This table covers 6 crystals that contain germanium. Their elastic constant C33 and formation energy were obtained from calculations with RPBE in SIESTA 5.4.2.

| crystal | structure | C33 (GPa) | formation energy (eV/atom) |
|---|---|---|---|
| MgGeN2 | P3m1 | 242.9 | -0.31 |
| SiGe2Sn | P-4m2 | 90.8 | 0.08 |
| Ge2SnPb | P-4m2 | 56.6 | 0.13 |
| ZrGe2Sn | P-4m2 | 67.1 | 0.23 |
| CdGeN2 | P3m1 | 248.7 | 0.36 |
| NbGe2Sn | P-4m2 | 64.2 | 0.53 |

Across the table, the formation energy and the elastic constant C33 vary without a recognizable connection. The elastic constant C33 is highest for CdGeN2, with 248.7 GPa, and lowest for Ge2SnPb, with 56.6 GPa.